**Crystals of space group P-43m: shear modulus, mean nearest-neighbour distance and transverse speed of sound**

Here 8 crystals of space group P-43m are set side by side by their shear modulus, mean nearest-neighbour distance and transverse speed of sound. Every value was computed with PET-OMat-S using UPET.

| crystal | shear modulus (GPa) | mean nearest-neighbour distance (Å) | transverse speed of sound (km/s) |
|---|---|---|---|
| Si3C5 | 205 | 1.7431 | 7.964 |
| Si4GeC3 | 114 | 2.0048 | 5.641 |
| Zr4Co4BiSb3 | 78 | 2.6430 | 3.029 |
| Zr4Co4Bi3Sb | 72 | 2.6720 | 2.770 |
| Al3GaSb4 | 29 | 2.6967 | 2.572 |
| ZnCd3S4 | 21 | 2.4519 | 2.182 |
| Sc4Au4Ge3Sn | 36 | 2.7315 | 2.057 |
| Rb4MoS4 | 7 | 2.7866 | 1.546 |

As a rule, crystals with a higher shear modulus here also have a higher transverse speed of sound, though the pattern is not without exceptions. The comparison between Sc4Au4Ge3Sn and Al3GaSb4 breaks the pattern. The shear modulus is 36 GPa for Sc4Au4Ge3Sn and 29 GPa for Al3GaSb4, but the transverse speed of sound of Sc4Au4Ge3Sn, 2.057 km/s, is lower than the 2.572 km/s found for Al3GaSb4. Of all the crystals listed, Si3C5 has the highest transverse speed of sound, namely 7.964 km/s, and Rb4MoS4 the lowest, namely 1.546 km/s.